We calculate the minimum direct gaps of 8 crystals of three elements with rSCAN in VASP 6.6.1 and collect the values in the table below. The structures come from a prior relaxation with PBE+D3(BJ). The formula alone fixes the mean atomic mass, so it is not a calculated result.

```
crystal,mean atomic mass (u),minimum direct gap (eV)
BPO4 (I222),18,6.9
AlB3N4 (Imm2),14,3.3
MgSnO2 (P4mm),44,2.3
MoSeS (P-3m1),69,1.7
WMoS4 (P-6m2),68,1.7
TiPbBr6 (R3),92,1.6
PtSnS4 (C2/m),74,1.4
GaInSe2 (P6_3mc),86,0.8
```

The minimum direct gap and the mean atomic mass largely move in opposite directions. BPO4 breaks the pattern relative to AlB3N4. Its minimum direct gap is larger (6.9 eV against 3.3 eV), and still its mean atomic mass is higher (18 u against 14 u). GaInSe2 shows the smallest minimum direct gap, 0.8 eV, and BPO4 the largest, 6.9 eV.